Crystals of space group Imma: calculated volume per atom and density

The volume per atom and density of 12 crystals of space group Imma were calculated with PBE, using the unnamed code, and are collected in the table. Mean atomic masses were determined from the formulas and are not computed results.

```
crystal  volume per atom (Å³)  mean atomic mass (u)  density (g/cm³)
HfPt2                   18.64                   190            16.88
NbSnSe4                 27.14                    88             5.38
SiSe3                   24.35                    66             4.52
BaH                     26.04                    69             4.41
SiGe2                   22.57                    58             4.25
Si2Ge                   21.44                    43             3.33
P                       16.01                    31             3.21
C                        6.61                    12             3.02
Si2O                    18.88                    24             2.12
SiO                     17.34                    22             2.11
SiO2                    19.01                    20             1.75
K                       78.46                    39             0.83
```

The density ranges from 0.83 g/cm³ for K to 16.88 g/cm³ for HfPt2. For the majority of entries, a higher mean atomic mass is accompanied by a higher density.

K and C run counter to this trend. The mean atomic mass is 39 u for K and 12 u for C, whereas the density is 0.83 g/cm³ and 3.02 g/cm³, so that the density of K is lower despite its higher mean atomic mass. That K is less dense than C despite its heavier atoms is explained by the room its atoms occupy: the volume per atom is 78.46 Å³, compared with 6.61 Å³.